## Point defects in crystals that contain lanthanum and their density of states near the Fermi level and distance to the site's neighbours

The density of states near the Fermi level and distance to the site's neighbours shown here for 11 point defects in crystals that contain lanthanum were not measured but calculated, with PBE as implemented in GPAW.

```
crystal    crystal structure                                              defect  DOS within 0.4 eV of the Fermi level (states/eV per atom)  mean distance to neighbours (Å)
La6GaAs               P4/mmm                          Si-doped, cell of 32 atoms                                                      1.188                            3.432
LaMn2Si2              I4/mmm     25% Sb, −1.5% biaxial strain in the (001) plane                                                      0.589                            2.544
LaCu2Ge2              I4/mmm                                              25% Al                                                      0.356                            2.495
LaIn3             Cu3Au type                                            16.7% Sb                                                      0.567                            3.391
LaTiSi2               Pmc2_1                                            12.5% Nb                                                      0.777                            2.686
LaYAl4                 F-43m                          Zr-doped, cell of 24 atoms                                                      0.547                            3.272
LaInPtSi2               Pmm2                                              25% Ge                                                      0.368                            2.673
LaZr3Si4                  Pm  16.7% Nb, −0.75% biaxial strain in the (001) plane                                                      0.438                            2.768
LaCu5                 P6/mmm                          Sr-doped, cell of 36 atoms                                                      0.576                            3.239
La4Bi3                 I-43d                           Y-doped, cell of 28 atoms                                                      1.018                            3.506
Ca3LaSi8               P-4m2                                            12.5% Al                                                      0.298                            2.449
```

In most cases, a larger distance to the site's neighbours was accompanied by a higher density of states near the Fermi level. This did not hold for LaIn3 with 16.7% Sb and LaTiSi2 with 12.5% Nb. The distance to the site's neighbours of LaIn3 with 16.7% Sb, 3.391 Å, exceeded that of LaTiSi2 with 12.5% Nb, 2.686 Å, but the density of states near the Fermi level of LaIn3 with 16.7% Sb was lower, at 0.567 states/eV per atom against 0.777 states/eV per atom.

Zr-doped LaYAl4 and LaMn2Si2 with 25% Sb also departed from the tendency: the distance to the site's neighbours of Zr-doped LaYAl4 was larger (3.272 Å compared with 2.544 Å), but its density of states near the Fermi level (0.547 states/eV per atom) was lower than the density of states near the Fermi level of LaMn2Si2 with 25% Sb (0.589 states/eV per atom). Among the crystals in the table, 5 contain silicon. Their mean distance to the site's neighbours was 2.624 Å, while that of the others was 3.223 Å.